Runs in CP2K 2026.2 with LDA gave the distance to the site's neighbours and change in volume per atom of the 20 point defects in crystals that contain oxygen listed in the table.

| crystal | crystal structure | defect | mean distance to neighbours (Å) | change in volume (%) |
|---|---|---|---|---|
| PbO | P6_3mc | Bi-doped, cell of 32 atoms | 2.2200 | -0.3 |
| MgZn3Cd4O8 | Pm | 12.5% Ga | 1.8795 | -1.6 |
| Bi2S2O | P4/nmm | 12.5% Sb | 2.2250 | -1.0 |
| YCuSO | Pmm2 | F-doped, +1.6% biaxial strain in the (001) plane, cell of 32 atoms | 2.6045 | -0.8 |
| AlInCdO4 | R3m | 25% Cl, +1.5% biaxial strain in the (0001) plane | 2.4393 | 19.0 |
| MgZnO2 | P3m1 | 25% Ga | 1.9688 | 1.9 |
| MgZn2O3 | P3m1 | 16.7% N | 1.9848 | 0.2 |
| ZnO | zinc blende | 12.5% Pb | 2.2222 | 7.8 |
| Sc2O3 | R-3c | 25% Sn | 2.2417 | 4.9 |
| PbO2 | rutile | 3.12% C | 2.2015 | 1.1 |
| MgZn5O6 | R3 | 16.7% Cl | 2.4174 | 12.3 |
| SnO2 | P1 | 6.25% N | 2.0370 | 0.5 |
| ZrTiO4 | Pmc2_1 | 12.5% P | 2.5941 | -9.6 |
| NaNO3 | R-3c | 16.7% F | 1.9814 | 3.6 |
| Mg2Zn2CdO5 | Cm | 16.7% Y | 2.1161 | 3.3 |
| ZnAl2O4 | spinel | 12.5% Si | 1.8088 | 1.4 |
| Y4AsClO4 | P2/m | 12.5% N | 2.2062 | 1.2 |
| Mg2ZnO3 | P3m1 | 8.33% Al | 1.7964 | -0.1 |
| SnO | P4/nmm | 25% N, +1.2% biaxial strain in the (001) plane | 2.1677 | -0.1 |
| MgO2 | Pa-3 | Bi-doped, cell of 48 atoms | 2.3297 | 4.0 |

The largest change in volume per atom in the table was found for AlInCdO4 with 25% Cl, at 19.0 %. The smallest change in volume per atom was that of ZrTiO4 with 12.5% P, at -9.6 %. No clear relation between the change in volume per atom and the distance to the site's neighbours was seen in this table. For the 3 crystals that contain cadmium, the mean change in volume per atom came to 6.9 %. For the remaining crystals it came to 1.6 %.